We look at 8 crystals of space group P3m1. Their minimum direct gaps were calculated with rev-vdW-DF2. The code was CP2K 2026.2. The atomic positions and cells were first relaxed with PBE. Note on the mass column: it is taken from the formula, not from the calculations.

```
crystal    minimum direct gap (eV)  mean atomic mass (u)
HfTiSi2C4                    1.029                  41.3
SiGe                         0.925                  50.4
InBN2                        0.770                  38.4
AlBN2                        4.928                  16.5
AlBPN                        1.414                  20.7
ScBN2                        2.060                  20.9
Al2InSb3                     0.449                  89.0
AlInAsP                      0.550                  61.9
```

There is a tendency here. A larger minimum direct gap mostly means a lower mean atomic mass. HfTiSi2C4 and InBN2 are one exception. The minimum direct gap of HfTiSi2C4 is larger (1.029 eV against 0.770 eV). But its mean atomic mass is higher (41.3 u against 38.4 u). AlBN2 has the largest minimum direct gap, at 4.928 eV. Al2InSb3 has the smallest, at 0.449 eV.